Table of minimum direct gap and formation energy for crystals that contain sodium

This table gives the minimum direct gap and formation energy of 9 crystals that contain sodium. The values come from PBEsol calculations run in the unnamed plane-wave code. The mean atomic mass is not a result of the calculations. It follows from the formula.

```
crystal,structure,minimum direct gap (eV),mean atomic mass (u),formation energy (eV/atom)
Na2CO3,C2/m,3.99,17.66,-1.7841
NaLi2Sc3N3Cl3,Cm,3.52,26.68,-1.6636
Na2La2Ti3O10,I4/mmm,2.24,36.91,-3.0930
NaTaO3,R3c,2.81,50.39,-2.6987
NaInRe2O8,I-4,2.00,53.19,-1.6531
Cs2NaCuO2,C2/m,1.06,64.06,-1.0307
Na5AgTe3,P-62m,0.67,67.29,-0.6286
BaNa2SiTe4,I-42m,0.96,90.22,-0.8275
Ba2NaTlI6,P4/mmm,2.62,126.34,-1.3620
```

The highest formation energy in the table belongs to Na5AgTe3, at -0.6286 eV/atom. The lowest belongs to Na2La2Ti3O10, at -3.0930 eV/atom. As a rule, a larger minimum direct gap comes with a lower formation energy. The trend is clear but not strict. NaLi2Sc3N3Cl3 and Na2La2Ti3O10 go against this tendency. NaLi2Sc3N3Cl3 has the larger minimum direct gap of the two (3.52 eV against 2.24 eV). Yet its formation energy is higher (-1.6636 eV/atom against -3.0930 eV/atom). For the 5 crystals that contain oxygen, the formation energy averages -2.0519 eV/atom. For all others it averages -1.1204 eV/atom. Some crystals in this list exist only on paper. The calculations do not show whether they can be made.